The table lists maximum zone-centre phonon frequency without LO shift, band gap and effective hole mass for 12 crystals that contain tin. We compute all values with r2SCAN in the unnamed plane-wave code.

| crystal | structure | max. phonon at Γ, no LO shift (cm⁻¹) | band gap (eV) | hole mass (mₑ) |
|---|---|---|---|---|
| Si4Ge5Sn | I-4m2 | 402 | 0.4 | 0.14 |
| Si7Sn3 | R3m | 486 | 0.3 | 0.16 |
| Cs2Sn2O3 | R-3m | 665 | 1.3 | 0.27 |
| ThPdSn | half-Heusler | 137 | 0.4 | 0.27 |
| BaSnS2 | P2_1/c | 291 | 2.0 | 0.51 |
| HfSnS4 | I-4 | 388 | 1.9 | 1.24 |
| TiSnO3 | P2_1/m | 797 | 2.3 | 1.26 |
| HfSn3O8 | P-42m | 736 | 2.5 | 1.31 |
| Si2GeSnO8 | Cmmm | 892 | 3.5 | 1.35 |
| YMgGaSnN4 | Pm | 659 | 1.2 | 2.38 |
| SiGeSn2O8 | I-4m2 | 970 | 2.5 | 2.74 |
| SnSiO4 | P2 | 1078 | 2.9 | 5.25 |

For the maximum zone-centre phonon frequency without LO shift, SnSiO4 leads the table with 1078 cm⁻¹, and ThPdSn comes last with 137 cm⁻¹. We see a general tendency for a larger band gap to go with a higher maximum zone-centre phonon frequency without LO shift. Compare BaSnS2 with Si7Sn3: the band gap of BaSnS2 is larger (2.0 eV against 0.3 eV), and still its maximum zone-centre phonon frequency without LO shift is lower, at 291 cm⁻¹ against 486 cm⁻¹. The 6 crystals that contain oxygen have a mean maximum zone-centre phonon frequency without LO shift of 856 cm⁻¹. The others average 394 cm⁻¹.

These calculations do not show whether all of these crystals can be made, and some exist only on paper.